Calculations with LDA in VASP gave the density and volume per atom of 14 crystals that contain silicon, which are collected in the table below. The mean atomic mass given in the table was not a result of the calculations but followed from the chemical formula.

```
crystal             mean atomic mass (u)  density (g/cm³)  volume per atom (Å³)
CdSiSb2 (P-4m2)                       96              5.4                 29.28
SiTe2 (fluorite)                      94              6.0                 26.20
LaRuSi3 (I4mm)                        65              6.2                 17.43
RuSi (CsCl type)                      65              8.8                 12.14
YSi (Cmcm)                            58              4.7                 20.59
Si3Sn (Cu3Au type)                    51              4.8                 17.54
NiSi (Pnma)                           43              6.2                 11.54
NiSi2 (fluorite)                      38              5.0                 12.79
TiSi16 (P1)                           29              2.6                 18.84
MgSi (P4/mmm)                         26              2.7                 16.36
Si3N4 (P-43m)                         20              3.4                  9.70
SiN2 (I-42d)                          19              1.9                 16.16
Mg3Si4H2O12 (P-1)                     18              2.9                 10.36
SiH8N2F6 (Fm-3m)                      10              2.4                  7.17
```

The highest density in the table was that of RuSi (8.8 g/cm³), and the lowest was that of SiN2 (1.9 g/cm³). A higher mean atomic mass was usually found in the crystals whose density was higher. This tendency did not hold for LaRuSi3 and CdSiSb2. Although LaRuSi3 had the higher density (6.2 g/cm³ against 5.4 g/cm³), its mean atomic mass of 65 u was lower than the 96 u of CdSiSb2. The lower density of CdSiSb2 compared with LaRuSi3 came from packing, not mass. Its atoms took up more room (29.28 Å³ against 17.43 Å³), while their mean mass was in fact the higher. A mean density of 2.6 g/cm³ was found for the 3 crystals that contain nitrogen, against 5.0 g/cm³ for the rest.